This table gathers calculated net spin moments per atom for 10 crystals that contain fluorine. The calculations were done in Quantum ESPRESSO with LDA. Before these calculations, the structures were relaxed with a different method, PBEsol. The mean atomic mass simply follows from each formula and does not come from the calculations.

| crystal | structure | mean atomic mass (u) | net moment per atom (μB) |
|---|---|---|---|
| CsVF4 | P-62m | 43.3 | 0.33 |
| NiF3 | R-3 | 28.9 | 0.25 |
| CoF2 | P4_2/mnm | 32.3 | 0.00 |
| Rb2MnF4 | I4/mmm | 43.1 | 0.00 |
| KCr2TlF6 | Fm-3m | 46.1 | 0.80 |
| KFeF3 | cubic perovskite | 30.4 | 0.80 |
| KMnF3 | cubic perovskite | 30.2 | 1.00 |
| FeF2 | rutile | 31.3 | 1.33 |
| KCoF3 | cubic perovskite | 31.0 | 0.60 |
| Na2MnF4 | I4/mmm | 25.3 | 0.00 |

The net spin moment per atom does not follow the mean atomic mass in any obvious direction for this set.